I used UPET 0.3.1 with PET-OMat-S to calculate the longitudinal speed of sound, transverse speed of sound, shear modulus and Poisson's ratio of 11 crystals that contain platinum. The table collects the results.

```
crystal	structure	longitudinal speed of sound (km/s)	transverse speed of sound (km/s)	shear modulus (GPa)	Poisson's ratio
NiPtRh2Pb8	P422	2.767	1.3	20.32	0.367
FePtSi4	R-3m	5.554	2.6	46.10	0.363
Ta8Ni3Pt	I4_122	4.519	2.3	79.02	0.334
PtGeO2	R-3m	4.494	2.1	42.81	0.362
Cu2AgPt	R-3m	4.173	2.0	50.18	0.349
Ta5NbPtIr	Pmm2	4.582	2.4	98.64	0.302
PdPtSi2	Pmc2_1	4.958	2.5	61.03	0.330
FeCuAuPt	Pmm2	3.999	1.9	54.45	0.349
Al3NiPtRh	P4mm	5.271	2.5	56.35	0.355
AlNiAgPt	Pmmm	4.638	2.3	61.81	0.329
ZrNiPt2Ge4	Pm	3.872	1.5	23.55	0.408
```

In this table the highest shear modulus belongs to Ta5NbPtIr, with 98.64 GPa, and the lowest shear modulus to NiPtRh2Pb8, with 20.32 GPa. The Poisson's ratio and the shear modulus tend to move in opposite directions, with some exceptions. The tendency does not hold for Al3NiPtRh and Cu2AgPt. The Poisson's ratio of Al3NiPtRh is higher (0.355 against 0.349), but its shear modulus (56.35 GPa) is higher than that of Cu2AgPt (50.18 GPa).